Computed volume per atom and density of crystals that contain cadmium

Below are the volume per atom and density of 9 crystals that contain cadmium. These were computed, not measured. We used optB88-vdW as run in VASP 6.6.1. The mean atomic mass was not a result of the calculations. It followed from the formula.

| crystal | structure | mean atomic mass (u) | volume per atom (Å³) | density (g/cm³) |
|---|---|---|---|---|
| CdO | rock salt | 64 | 13.5 | 7.9 |
| CdHgO2 | P4/mmm | 86 | 14.2 | 10.1 |
| Ga2CdO4 | spinel | 45 | 11.8 | 6.4 |
| Cd2TeS | R3m | 96 | 30.6 | 5.2 |
| CdI2 | R-3m | 122 | 36.7 | 5.5 |
| CdPbH4 | P4/mmm | 54 | 12.7 | 7.0 |
| CdPbF4 | P4/mmm | 66 | 15.2 | 7.2 |
| CdPbI4 | P4/mmm | 138 | 39.0 | 5.9 |
| Cd2SeS | R-3m | 84 | 22.1 | 6.3 |

The volume per atom was largest for CdPbI4 (39.0 Å³) and smallest for Ga2CdO4 (11.8 Å³). A larger volume per atom generally went with a higher mean atomic mass. This was a tendency, not a strict rule. CdPbF4 went against this. Its volume per atom was larger than that of CdHgO2 (15.2 Å³ against 14.2 Å³). Yet its mean atomic mass was lower: 66 u against 86 u. The mean volume per atom was 13.2 Å³ for the 3 crystals that contain oxygen. It was 26.1 Å³ for all other crystals.